### Calculated values of band gap, density and volume per atom, crystals that contain selenium

This table collects calculated band gap, density and volume per atom for 7 crystals that contain selenium. The calculations used rMS-RPBEl and were carried out in VASP.

```
crystal     structure  band gap (eV)  density (g/cm³)  volume per atom (Å³)
NiSe2            Pnnm           0.00              6.7                 17.79
PdSe2            Pa-3           0.00              7.3                 20.03
PdSe2            Pnnm           0.00              7.1                 20.73
PtSe2            Pnnm           0.00              9.4                 20.84
Al2Ag2SeS3         C2           2.09              4.1                 22.49
Al2Ag2Se3S         C2           1.70              4.6                 24.19
PbSe        rock salt           0.52              8.0                 29.76
```

The largest and smallest values of volume per atom are found for PbSe (29.76 Å³) and NiSe2 (17.79 Å³) respectively. Ranked by volume per atom, the crystals largely follow the same ranking in band gap, but the match is not exact. PbSe is an exception to this: its volume per atom is larger than that of Al2Ag2SeS3 (29.76 Å³ against 22.49 Å³), yet its band gap is smaller (0.52 eV against 2.09 eV). Moving down the group in NiSe2 17.79 Å³, PdSe2 (Pnnm) 20.73 Å³, PtSe2 20.84 Å³, the volume per atom grows steadily.